The table below lists the work function, maximum atomic spin moment and mean nearest-neighbour distance of 6 films with (001) faces, all calculated with LDA in VASP 6.6.1.

```
crystal       crystal structure                     film  work function (eV)  max. spin moment of an atom (μB)  mean nearest-neighbour distance (Å)
Ni2CuAg(001)                  –   8 Å, Ag at the surface                 4.7                               0.3                                2.407
Co3Cu2(001)                Immm                   12.1 Å                 4.6                               1.6                                2.347
GdY2Sb3(001)                  –    9 Å, Y at the surface                 4.2                               6.8                                3.006
GdSb(001)                     –   9 Å, Gd at the surface                 4.1                               6.8                                3.021
Gd3Y2N5(001)                  –   12 Å, Y at the surface                 3.3                               6.8                                2.343
GdN(001)                      –  12 Å, Gd at the surface                 3.1                               6.8                                2.353
```

Here work function and maximum atomic spin moment pull in opposite directions. Where the work function is larger, the maximum atomic spin moment is usually smaller. Ni2CuAg(001) has the largest work function in the table, at 4.7 eV, and GdN(001) the smallest, at 3.1 eV.